## Crystals that contain yttrium compared by volume per atom and band gap

Tabulated are calculated volume per atom and band gap (PBEsol, VASP) for 14 crystals that contain yttrium.

| crystal | volume per atom (Å³) | band gap (eV) |
|---|---|---|
| Y3ZnTlAs2P2 (Cmm2) | 30.06 | 0.82 |
| Y3Sc2InN6 (P3m1) | 12.96 | 0.42 |
| YScAlN3 (I4mm) | 11.66 | 0.27 |
| NaYNi4Si2 (P-6m2) | 16.13 | 0.00 |
| EuYAl6Ru4 (P6/mmm) | 17.01 | 0.00 |
| Y2MnCo2Ni (Pmma) | 14.85 | 0.00 |
| YGaSi (P-62m) | 19.09 | 0.00 |
| YAlCu (P-62m) | 18.55 | 0.00 |
| CaY2FeO6 (R-3) | 12.12 | 0.00 |
| YTiO3 (cubic perovskite) | 11.34 | 0.00 |
| LuY (R-3m) | 28.94 | 0.00 |
| LuYAl6 (P4/mmm) | 18.33 | 0.00 |
| Y2HfNb (Pmm2) | 24.15 | 0.00 |
| Y2PBr3 (P4/mmm) | 28.78 | 0.00 |

No clear trend links the band gap to the volume per atom for these crystals. Y3ZnTlAs2P2 has the largest volume per atom (30.06 Å³), YTiO3 the smallest (11.34 Å³).